**Calculated gap between filled and empty levels, distance to the site's neighbours and change in volume per atom for selenium-doped crystals that contain oxygen**

Listed are 9 selenium-doped crystals that contain oxygen with their gap between filled and empty levels, distance to the site's neighbours and change in volume per atom, all calculated with r2SCAN as implemented in the unnamed plane-wave code.

```
crystal    crystal structure                      defect  gap between filled and empty levels (eV)  mean distance to neighbours (Å)  change in volume (%)
TaGaO4                  P2/c  Se-doped, cell of 24 atoms                                     2.287                            2.393                  6.47
Sr2Hf3O8                C2/m  Se-doped, cell of 26 atoms                                     3.973                            2.629                  3.82
ZnGeO3                   R3c  Se-doped, cell of 40 atoms                                     1.366                            2.271                  5.21
K2BrClO6                 R3m  Se-doped, cell of 40 atoms                                     0.682                            1.663                  0.32
CaGe2O5                 Pbam  Se-doped, cell of 32 atoms                                     1.771                            2.297                  6.12
Y2O3                   P-3m1  Se-doped, cell of 45 atoms                                     4.025                            2.751                  3.62
ZnO                 wurtzite  Se-doped, cell of 36 atoms                                     0.955                            2.253                  2.52
InGaZnO4                 R3m  Se-doped, cell of 28 atoms                                     0.000                            2.235                  0.74
Zn2BiSbO6                R-3  Se-doped, cell of 30 atoms                                     2.765                            2.590                  6.49
```

Crystals with a larger distance to the site's neighbours mostly have a larger gap between filled and empty levels as well, though not without exception. Se-doped InGaZnO4 and Se-doped K2BrClO6 go against this tendency: Se-doped InGaZnO4 has the larger distance to the site's neighbours (2.235 Å against 1.663 Å), yet its gap between filled and empty levels is smaller (0.000 eV against 0.682 eV). Se-doped Y2O3 has the largest gap between filled and empty levels in the table (4.025 eV), and Se-doped InGaZnO4 has the smallest gap between filled and empty levels (0.000 eV).